The densities of states near the Fermi level given here for 7 crystals of space group C2/m were obtained by calculation, with PBE+rVV10L as the method and VASP as the code. Structural relaxation was carried out earlier with PBE, and the relaxed structures served as input for these calculations. No calculation is needed for the mean atomic mass, since it follows from the formula alone.

```
crystal    DOS within 0.2 eV of the Fermi level (states/eV per atom)  mean atomic mass (u)
Pt4SiGe                                                         0.26                 146.8
TaCu                                                            0.74                 122.2
Nb3Mo4                                                          0.54                  94.6
Sr2HfRuO6                                                       0.28                  55.1
FeWB8                                                           0.11                  32.6
FeMoB8                                                          0.10                  23.8
MnFeB8                                                          0.13                  19.7
```

Comparing the columns shows that a higher mean atomic mass mostly accompanies a higher density of states near the Fermi level, even if the pattern has exceptions. One exception is Nb3Mo4 compared with Pt4SiGe. Although the density of states near the Fermi level of Nb3Mo4 is higher, at 0.54 states/eV per atom against 0.26 states/eV per atom, its mean atomic mass of 94.6 u is lower than the 146.8 u of Pt4SiGe. Of the crystals in the table, TaCu has the highest density of states near the Fermi level, at 0.74 states/eV per atom, and FeMoB8 the lowest density of states near the Fermi level, at 0.10 states/eV per atom. Averaged over the 3 crystals that contain iron, the density of states near the Fermi level is 0.11 states/eV per atom. For the rest of the table the mean is 0.46 states/eV per atom.